This table collects MS2 results for the band gap and formation energy of 7 crystals that contain rhodium. I performed the calculations with GPAW.

```
crystal                band gap (eV)  formation energy (eV/atom)
TaRh (P4/mmm)                    0.0                       -0.48
ZrRhAs (half-Heusler)            1.3                       -1.04
HfRhAs (half-Heusler)            0.5                       -0.95
Zr3Al3Cu2Rh (P-62m)              0.0                       -0.62
Au3Rh (Cu3Au type)               0.0                        0.17
TiRhAs (half-Heusler)            1.1                       -0.90
Mg2AgRh (Heusler)                0.0                       -0.33
```

In terms of formation energy, Au3Rh (0.17 eV/atom) and ZrRhAs (-1.04 eV/atom) mark the two ends of the set. Crystals with a higher formation energy tend to have a smaller band gap. Compare TiRhAs and HfRhAs. The formation energy of TiRhAs is higher (-0.90 eV/atom against -0.95 eV/atom), but its band gap is larger (1.1 eV against 0.5 eV), contrary to the tendency.